Crystals that contain boron: Young's modulus, formation energy, elastic constant C44 and bulk modulus

Each row is one of 11 crystals that contain boron. The Young's modulus, formation energy, elastic constant C44 and bulk modulus come from calculations with PET-MAD-S 1.6. The program was UPET 0.3.1.

| crystal | Young's modulus (GPa) | formation energy (eV/atom) | C44 (GPa) | bulk modulus (GPa) |
|---|---|---|---|---|
| InBPN (R3m) | 156.35 | -0.279 | 30 | 136 |
| InBP2 (P3m1) | 122.88 | 0.062 | 43 | 89 |
| AlGaBAs3 (P3m1) | 131.57 | -0.186 | 46 | 81 |
| GaBSbAs (R3m) | 140.92 | -0.034 | 50 | 81 |
| YB6 (Pm-3m) | 239.42 | -0.482 | 53 | 164 |
| GaB2SbAs2 (P3m1) | 166.69 | 0.039 | 57 | 96 |
| Al2GaB2P5 (R3m) | 165.02 | -0.328 | 61 | 100 |
| YB2 (P6/mmm) | 296.05 | -0.655 | 125 | 138 |
| B4SbAs3 (P-43m) | 251.32 | 0.046 | 130 | 123 |
| BP (wurtzite) | 361.56 | -0.475 | 134 | 168 |
| VB2 (P6/mmm) | 540.53 | -0.802 | 216 | 242 |

The formation energy ranges from -0.802 eV/atom for VB2 to 0.062 eV/atom for InBP2. On the whole, a crystal with a higher bulk modulus has a lower formation energy. This is a tendency, not a law. B4SbAs3 is an exception. Its bulk modulus is higher than that of AlGaBAs3 (123 GPa against 81 GPa). Yet its formation energy is higher: 0.046 eV/atom against -0.186 eV/atom. The same happens with BP and YB2. Of the two, BP has the higher bulk modulus: 168 GPa as against 138 GPa. But the formation energy of BP is higher than that of YB2, at -0.475 eV/atom as against -0.655 eV/atom. With 136 GPa and 138 GPa, InBPN and YB2 are nearly level in bulk modulus. In formation energy they differ clearly: -0.279 eV/atom against -0.655 eV/atom.